## Table: band gap, electron affinity and ionisation energy for films with (11-20) faces that contain oxygen

The band gap, electron affinity and ionisation energy of 11 films with (11-20) faces that contain oxygen follow, all computed in GPAW 26.7.0 with HSE06@PBE. The geometries are those relaxed beforehand with LDA.

| crystal | crystal structure | film | band gap (eV) | electron affinity (eV) | ionisation energy (eV) |
|---|---|---|---|---|---|
| MgSnO3(11-20) | R-3 | 10.5 Å | 3.1 | 5.0 | 8.086 |
| Al2CO(11-20) | P-6m2 | 6.9 Å | 3.4 | 2.5 | 5.884 |
| MgZn3O4(11-20) | P3m1 | 4.8 Å | 3.7 | 3.5 | 7.216 |
| LaYO3(11-20) | P-3m1 | 7.5 Å | 4.1 | 1.1 | 5.191 |
| AlGaO3(11-20) | R3c | 9.7 Å | 4.1 | 4.2 | 8.365 |
| LiGaO2(11-20) | R-3m | 7.2 Å | 4.2 | 2.8 | 7.073 |
| MgGeO3(11-20) | R-3 | 7.4 Å | 4.5 | 3.9 | 8.395 |
| NaNbO3(11-20) | R3c | 10.8 Å | 4.5 | 3.2 | 7.716 |
| LiAsO3(11-20) | R-3 | 9.6 Å | 4.8 | 4.0 | 8.824 |
| LiNbO3(11-20) | R3c | 10.1 Å | 5.1 | 3.1 | 8.140 |
| CaHfO2F2(11-20) | R3m | 3.7 Å | 6.2 | 1.2 | 7.425 |

A larger electron affinity mostly goes with a higher ionisation energy. Compare MgSnO3(11-20) with MgGeO3(11-20): the electron affinity of MgSnO3(11-20) is larger at 5.0 eV (against 3.9 eV), but its ionisation energy of 8.086 eV is lower than the 8.395 eV of MgGeO3(11-20). Compare also MgZn3O4(11-20) with LiNbO3(11-20): the larger electron affinity belongs to MgZn3O4(11-20) at 3.5 eV, against 3.1 eV for LiNbO3(11-20), yet MgZn3O4(11-20) has the lower ionisation energy, 7.216 eV against 8.140 eV. At the top in ionisation energy stands LiAsO3(11-20) with 8.824 eV, at the bottom LaYO3(11-20) with 5.191 eV.